Crystals of space group I4mm: minimum optical phonon frequency and elastic constant C13

The table below lists the minimum optical phonon frequency and elastic constant C13 of 17 crystals of space group I4mm, all calculated with MACE-MPA-0 in MACE 0.3.16.

| crystal | min. optical phonon at Γ (cm⁻¹) | C13 (GPa) |
|---|---|---|
| TiAlIr | 121.1 | 119.13 |
| Zr2NbCN2 | 110.5 | 131.89 |
| Hf2NbCN2 | 100.8 | 157.06 |
| HfTiNbN3 | 92.5 | 162.07 |
| BaFe2BiP | 78.7 | 53.61 |
| SrCaVO4 | 78.5 | 108.89 |
| Ca4SbPO | 78.4 | 20.30 |
| Sr3NbAlO7 | 72.5 | 84.48 |
| Ca4BiAsO | 67.1 | 21.39 |
| Sr3VMoO7 | 64.7 | 93.79 |
| Ba3RhSbO7 | 62.2 | 69.61 |
| Sr3NbGaO7 | 61.4 | 72.15 |
| HfCuPbO4 | 47.5 | 22.44 |
| Ti2Cu3RuW2 | 42.8 | 164.63 |
| Sr3HfSnO7 | 42.0 | 76.30 |
| BaSrNbO4 | 35.5 | 63.70 |
| Ti2CoCu3W2 | 15.6 | 164.24 |

In this table the elastic constant C13 and the minimum optical phonon frequency show no clear relation to each other. In the elastic constant C13 column the two ends are Ti2Cu3RuW2 and Ca4SbPO: Ti2Cu3RuW2 has the highest elastic constant C13 with 164.63 GPa, and Ca4SbPO the lowest elastic constant C13 with 20.30 GPa.